This table holds calculated values of minimum direct gaps for 16 crystals that contain chlorine. The calculations used G0W0@PBE and were run in ABINIT 10.8.3. All crystals entered the calculations in structures previously relaxed with PBEsol. Unlike the other columns, the mean atomic mass comes from the formula and not from the calculations.

```json
[
  {"crystal": "LiCl (wurtzite)", "mean atomic mass (u)": 21.20, "minimum direct gap (eV)": 8.922},
  {"crystal": "LiCl (rock salt)", "mean atomic mass (u)": 21.20, "minimum direct gap (eV)": 9.182},
  {"crystal": "NaCl (rock salt)", "mean atomic mass (u)": 29.22, "minimum direct gap (eV)": 8.118},
  {"crystal": "CaClF (P4/nmm)", "mean atomic mass (u)": 31.51, "minimum direct gap (eV)": 9.036},
  {"crystal": "KCl (rock salt)", "mean atomic mass (u)": 37.27, "minimum direct gap (eV)": 8.182},
  {"crystal": "CsKHCl (P4mm)", "mean atomic mass (u)": 52.12, "minimum direct gap (eV)": 5.601},
  {"crystal": "RbCl (rock salt)", "mean atomic mass (u)": 60.46, "minimum direct gap (eV)": 7.949},
  {"crystal": "LiAg2BrCl2 (P3m1)", "mean atomic mass (u)": 62.25, "minimum direct gap (eV)": 3.360},
  {"crystal": "NaInBrCl (P4mm)", "mean atomic mass (u)": 63.29, "minimum direct gap (eV)": 3.796},
  {"crystal": "NaTlCl2 (P4/mmm)", "mean atomic mass (u)": 74.57, "minimum direct gap (eV)": 4.941},
  {"crystal": "CsCl (CsCl type)", "mean atomic mass (u)": 84.18, "minimum direct gap (eV)": 7.881},
  {"crystal": "CsCl (rock salt)", "mean atomic mass (u)": 84.18, "minimum direct gap (eV)": 7.608},
  {"crystal": "TlBiCl4 (Cmmm)", "mean atomic mass (u)": 92.53, "minimum direct gap (eV)": 3.084},
  {"crystal": "Ag2ICl (P3m1)", "mean atomic mass (u)": 94.52, "minimum direct gap (eV)": 2.013},
  {"crystal": "TlCl (rock salt)", "mean atomic mass (u)": 119.91, "minimum direct gap (eV)": 3.650},
  {"crystal": "TlCl (CsCl type)", "mean atomic mass (u)": 119.91, "minimum direct gap (eV)": 3.211}
]
```

In most pairs of crystals, the one with the higher mean atomic mass has the smaller minimum direct gap. Compare CsCl (CsCl type) and LiAg2BrCl2: the mean atomic mass is 84.18 u for CsCl (CsCl type) and 62.25 u for LiAg2BrCl2, while the minimum direct gap is 7.881 eV and 3.360 eV. Against the tendency, the minimum direct gap of CsCl (CsCl type) is larger. A further exception is CsCl (rock salt): its mean atomic mass of 84.18 u is higher than the 63.29 u of NaInBrCl, yet its minimum direct gap (7.608 eV) is larger than that of NaInBrCl (3.796 eV). Averaged over the 4 crystals that contain thallium, the minimum direct gap is 3.721 eV. The remaining crystals average 6.804 eV. A calculation of this kind does not establish that a crystal can be made. Several of the crystals listed exist only on paper.